Here we collect ionisation energy and minimum direct gap of 10 sheets that contain sulfur, each value calculated with r2SCAN+rVV10 using VASP. The structures come from an earlier relaxation with PBE+D3(BJ), a different method from the one used here.

| crystal | form | ionisation energy (eV) | minimum direct gap (eV) |
|---|---|---|---|
| Bi2Se2S | parallel, Se over Se | 5.98 | 1.048 |
| PtS2 | 4 layers | 5.52 | 1.121 |
| ZrSnS4 | 4 layers | 6.77 | 1.147 |
| ZrS2 | turned 180°, S over S | 6.71 | 1.949 |
| InS | parallel, S over S | 6.48 | 2.028 |
| SnS2 | parallel, S over S | 7.06 | 2.037 |
| WS2 | turned 180°, S over S | 5.68 | 2.067 |
| HfS2 | 3 layers | 6.65 | 2.266 |
| As2S3 | single layer | 6.04 | 2.518 |
| ZnPS3 | 2 layers | 6.30 | 2.850 |

Comparing the ionisation energy with the minimum direct gap across the table reveals no clear pattern.